For this exercise we calculated the maximum atomic spin moment and formation energy of 7 crystals that contain fluorine with LAK, using VASP, and collected the results in the table. No calculation is behind the mean atomic mass. The formula of each crystal determines it.

```
crystal	max. spin moment of an atom (μB)	mean atomic mass (u)	formation energy (eV/atom)
InCoF4 (P-43m)	2.638	41.62	-2.2895
TiInF4 (P-43m)	0.900	39.78	-2.8728
K2CrF6 (Fm-3m)	2.075	27.13	-3.0342
VClF3 (cubic perovskite)	1.800	28.68	-2.3305
TiClF3 (cubic perovskite)	0.437	28.06	-2.7451
Rb2CrF6 (Fm-3m)	2.075	37.44	-3.0485
RbKCrF6 (F-43m)	2.075	32.28	-3.0358
```

The formation energy ranges from -3.0485 eV/atom for Rb2CrF6 to -2.2895 eV/atom for InCoF4. The formation energy does not follow the mean atomic mass in any recognisable way in this set.